# Computed density of states near the Fermi level and lattice parameter a of crystals of space group I4/mmm that contain antimony

Quantum ESPRESSO calculations with PBE give the density of states near the Fermi level and lattice parameter a of the 8 crystals of space group I4/mmm that contain antimony listed here.

| crystal | DOS within 0.2 eV of the Fermi level (states/eV per atom) | a (Å) |
|---|---|---|
| LiAu2Sb2 | 0.281 | 4.6248 |
| Sr2Ti2Sb2OF2 | 0.398 | 4.1114 |
| Lu4Sb2O | 0.491 | 4.3425 |
| Na2Ti2Sb2O | 0.534 | 4.1479 |
| Y4Sb2O | 0.536 | 4.5001 |
| CaMnSb2 | 0.638 | 4.3844 |
| Bi4Sb | 0.654 | 3.9421 |
| La2Sb | 1.357 | 4.6653 |

Sorting by lattice parameter a reveals no consistent pattern in the density of states near the Fermi level. La2Sb has the largest lattice parameter a (4.6653 Å), Bi4Sb the smallest (3.9421 Å).